Below, the band gap and effective hole mass of 14 crystals that contain sulfur are shown. These values were obtained from PBE+D3 calculations in CP2K. For the structures, an earlier relaxation with PBEsol was used. The column of mean atomic mass comes from the formula, not from the calculations.

\begin{tabular}{lrrrr}
\hline
crystal & structure & mean atomic mass (u) & band gap (eV) & hole mass (mₑ) \\
\hline
Zn4Cd8Te4Se5S3 & P1 & 90.09 & 0.7 & 0.239 \\
Zn4Cd8Te4Se3S5 & P1 & 86.18 & 0.7 & 0.264 \\
Zn4Cd8Te4SeS7 & P1 & 82.27 & 0.8 & 0.289 \\
Zn2Cd4Se3S3 & P3m1 & 76.12 & 0.7 & 0.301 \\
Cd5SeS4 & R3m & 76.93 & 0.8 & 0.322 \\
Cd4HgS5 & P6\_3mc & 81.05 & 0.7 & 0.374 \\
Mg3Zn5Se4S4 & Pm & 52.75 & 1.9 & 0.396 \\
MgZn4CdS6 & C2 & 49.22 & 2.1 & 0.409 \\
Ga2S3 & R-3c & 47.13 & 0.6 & 0.562 \\
AlGaIn2S6 & R3 & 51.87 & 0.9 & 0.647 \\
AlGaIn2S6 & P-6m2 & 51.87 & 0.4 & 0.822 \\
Si2Se3S & C2 & 54.19 & 2.3 & 0.893 \\
Si2SeS3 & C2 & 38.55 & 2.7 & 1.111 \\
KLiS2 & P3m1 & 27.54 & 1.4 & 1.161 \\
\hline
\end{tabular}

Of all entries, the effective hole mass of KLiS2 is largest (1.161 mₑ). That of Zn4Cd8Te4Se5S3 is smallest (0.239 mₑ). Crystals with a larger effective hole mass mostly have a lower mean atomic mass. This is a tendency, not a strict rule. One exception is Si2Se3S compared with MgZn4CdS6: Si2Se3S has the larger effective hole mass of the two (0.893 mₑ against 0.409 mₑ), yet its mean atomic mass is higher (54.19 u against 49.22 u).

The band gaps obtained with PBE+D3 are usually smaller than measured band gaps.